The elastic constant C12, elastic constant C33 and Debye temperature tabulated here were calculated for 7 crystals that contain copper. The calculations used MACE-MPA-0 and were run in MACE 0.3.16.

```
crystal              C12 (GPa)  C33 (GPa)  elastic Debye temperature (K)
Mg2ZnCuO4 (P4mm)            83     170.52                          550.9
CoNi6Cu (P4/mmm)           155     273.79                          485.0
Co2Cu (P-3m1)              129     338.47                          463.8
Al7Co2Ni2Cu4 (P3m1)        102     248.24                          418.5
AlCoCu2 (R3m)               90     260.31                          388.6
Ga3CuP2S2 (P-4m2)           34      93.38                          346.7
Co2CuW (P3m1)              209     270.04                          327.7
```

The Debye temperature ranges from 327.7 K for Co2CuW up to 550.9 K for Mg2ZnCuO4. In this table the elastic constant C33 and the Debye temperature vary without any obvious connection to one another. Although the elastic constant C33 of CoNi6Cu (273.79 GPa) is close to that of Co2CuW (270.04 GPa), their Debye temperatures differ markedly: 485.0 K against 327.7 K.